## Minimum direct gaps in crystals that contain hafnium, calculated values

Below are 13 crystals that contain hafnium. The columns give their minimum direct gaps. These values come from PBE+U calculations in SIESTA. The structures used here come from a relaxation with r2SCAN. Mean atomic mass is taken from the formula. It is not part of the computed results. Not all of these crystals are known to be makeable. Calculations like these cannot decide that. Some exist only on paper.

| crystal | structure | minimum direct gap (eV) | mean atomic mass (u) |
|---|---|---|---|
| HfPbO3 | cubic perovskite | 2.466 | 87 |
| ZrHf2Pb3O9 | Cmmm | 2.455 | 81 |
| LaHfNO2 | Pmma | 1.332 | 73 |
| ZrHf3O8 | Immm | 3.692 | 63 |
| SrCaHf2O6 | Cmmm | 3.721 | 58 |
| Ba3HfTi2O9 | Amm2 | 3.223 | 55 |
| KScHf2O6 | Amm2 | 3.605 | 54 |
| KScHf2O6 | Pmm2 | 3.874 | 54 |
| Sr2HfTiO6 | P4/mmm | 2.567 | 50 |
| HfSiO4 | P-3m1 | 4.138 | 45 |
| SrHfAl2O6 | I-42m | 3.295 | 42 |
| SrHfAl2O6 | P4/mmm | 2.778 | 42 |
| HfTi3O8 | Cmmm | 2.341 | 38 |

The mean atomic mass does not follow the minimum direct gap in any clear way here. The minimum direct gap ranges from 1.332 eV to 4.138 eV. The low end is LaHfNO2. The high end is HfSiO4.